Let's start with the table. It holds the volume per atom and lattice parameter c of 8 crystals of space group P4_2/mnm, all computed with WC in GPAW.

```
crystal  volume per atom (Å³)  c (Å)
WSe2                     21.0   3.33
ZrO2                     12.6   3.23
HfO2                     12.5   3.22
SnO2                     12.1   3.21
FeF2                     11.9   3.31
WO2                      11.0   2.68
TiO2                     10.4   2.95
BeO                       7.3   2.71
```

The volume per atom spans from 7.3 Å³ for BeO up to 21.0 Å³ for WSe2. If you sort by volume per atom, the lattice parameter c tends to climb along with it. It is a tendency, not a strict rule. One pair that breaks the pattern is HfO2 and FeF2. The volume per atom of HfO2 is 12.5 Å³ and that of FeF2 is 11.9 Å³, yet the lattice parameter c of HfO2, 3.22 Å, is smaller than the 3.31 Å of FeF2.